# Table of transverse speed of sound, Young's modulus, Poisson's ratio and longitudinal speed of sound for crystals that contain tantalum

The table below lists the transverse speed of sound, Young's modulus, Poisson's ratio and longitudinal speed of sound of 15 crystals that contain tantalum, calculated with PET-OMAD-S in UPET 0.3.1.

```
crystal	structure	transverse speed of sound (km/s)	Young's modulus (GPa)	Poisson's ratio	longitudinal speed of sound (km/s)
Ta3Nb	P2/m	1.257	67.7	0.43	3.66
Ta3Mo	Fm-3m	1.488	98.1	0.42	3.91
Ta5NbRu6	C2/m	2.267	201.0	0.36	4.91
Ta2PtW	P4/mmm	2.006	205.2	0.36	4.32
Ta4W5	P-3m1	2.047	208.8	0.35	4.30
Ti2TaPd3Ge3	Amm2	2.522	166.6	0.34	5.06
Ta6SnSb	Pm-3	2.259	203.7	0.31	4.34
Zr2Ta2CN	P3m1	2.714	207.3	0.31	5.15
BaTaO3	cubic perovskite	3.251	244.7	0.29	5.96
HfTa3C4	I4/mmm	3.346	404.4	0.27	5.94
HfTa4C5	C2/m	3.351	406.8	0.27	5.94
Ta2VC3	P-3m1	3.770	435.0	0.26	6.62
Ta2NbN3	P-6m2	3.896	485.4	0.24	6.65
Ta2Nb2VN5	P-6m2	4.315	497.6	0.23	7.31
TaWMo2Si4Ge4	Imm2	3.841	328.0	0.20	6.28
```

At 7.31 km/s, Ta2Nb2VN5 has the highest longitudinal speed of sound in the table, and Ta3Nb, at 3.66 km/s, has the lowest. In most cases, a crystal with a higher transverse speed of sound than another also has the higher longitudinal speed of sound of the two. Compared with BaTaO3, HfTa4C5 has a higher transverse speed of sound (3.351 km/s versus 3.251 km/s) but a lower longitudinal speed of sound (5.94 km/s versus 5.96 km/s), contrary to the general pattern. For the 3 crystals that contain nitrogen, the mean longitudinal speed of sound comes to 6.37 km/s, whereas the other crystals average 5.10 km/s. Such calculations leave open whether all the crystals listed can be made, and some exist only as theoretical structures.